Data set of minimum direct gaps for crystals of four elements

Here you will find calculated values of the minimum direct gaps for 11 crystals of four elements. The calculations were done with r2SCAN in GPAW 26.7.0. Structural relaxation was done beforehand with PBEsol, and the values here were calculated on those structures. The mean atomic mass needs no calculation. It is given by the formula of each crystal.

| crystal | mean atomic mass (u) | minimum direct gap (eV) |
|---|---|---|
| ScGaB2N4 (P-42m) | 24.0 | 2.979 |
| KScTi2O6 (I-42m) | 27.6 | 2.461 |
| BaCaTi2O6 (Imm2) | 36.9 | 2.739 |
| YScGaN3 (Cmmm) | 40.9 | 0.993 |
| Sr2ZrTiO6 (I4/m) | 41.0 | 3.234 |
| Sr2ZrTiO6 (P4/mmm) | 41.0 | 2.988 |
| NaInBrCl (P4mm) | 63.3 | 3.014 |
| YAlGa2As4 (Pm) | 69.4 | 0.772 |
| Ba2SrHf3O9 (Cmmm) | 69.4 | 4.439 |
| BaHf2PbO6 (Amm2) | 79.8 | 4.398 |
| ScBiTeO2 (I4mm) | 82.7 | 2.031 |

The mean atomic mass does not follow the minimum direct gap in any clear way here.